Crystals that contain scandium: band gaps

Below are calculated values of the band gaps for 7 crystals that contain scandium. The method throughout was r2SCAN, run in GPAW 26.7.0. The mean atomic mass given in the table is simply taken from the formula of each crystal.

| crystal | band gap (eV) | mean atomic mass (u) |
|---|---|---|
| ScInSi2O7 (C2) | 4.306 | 29.81 |
| ScBiO3 (R3m) | 3.370 | 60.39 |
| Sc2Hf2O7 (Fd-3m) | 2.863 | 50.81 |
| ScNb2AlO8 (C222) | 2.306 | 32.15 |
| RbScS2 (R-3m) | 2.143 | 48.64 |
| YScIn2N4 (P3m1) | 1.140 | 52.44 |
| YScV2Si4S4 (I4mm) | 0.000 | 39.69 |

As far as this table goes, knowing the band gap of a crystal tells one little about its mean atomic mass. The largest band gap in the table belongs to ScInSi2O7 (4.306 eV), and the smallest to YScV2Si4S4 (0.000 eV). Averaged over the 4 crystals that contain oxygen, the band gap is 3.211 eV. For the remainder the average is 1.094 eV.